**Band gap and mean nearest-neighbour distance for crystals of space group Cm**

Calculated band gap and mean nearest-neighbour distance of 11 crystals of space group Cm are given below. Method: PW91. Program: SIESTA. PW91 usually gives band gaps below measured values.

| crystal | band gap (eV) | mean nearest-neighbour distance (Å) |
|---|---|---|
| Zr3Ti3N4 | 0.000 | 2.13 |
| Zr2SiGe3 | 0.000 | 2.68 |
| AlBN2 | 2.267 | 1.60 |
| ScGa3O6 | 2.374 | 1.91 |
| Al3GaO6 | 3.492 | 1.82 |
| ScIn3O6 | 1.377 | 2.10 |
| SiSn | 0.000 | 2.55 |
| Ti3VC2N2 | 0.000 | 2.10 |
| ScAl3O6 | 4.097 | 1.83 |
| Al2Ga2AsP3 | 1.389 | 2.41 |
| Ni7IrSi8 | 0.000 | 2.32 |

As a tendency, band gap is smaller in crystals whose mean nearest-neighbour distance is larger. One exception: Al2Ga2AsP3, with mean nearest-neighbour distance 2.41 Å, has a band gap of 1.389 eV, while Ti3VC2N2, with mean nearest-neighbour distance 2.10 Å, has 0.000 eV. So Al2Ga2AsP3 has the larger mean nearest-neighbour distance but its band gap is larger. Compared with AlBN2, ScAl3O6 too has the larger mean nearest-neighbour distance (1.83 Å against 1.60 Å) but a band gap that is larger (4.097 eV against 2.267 eV). The 4 crystals that contain oxygen have a mean band gap of 2.835 eV, the others one of 0.522 eV.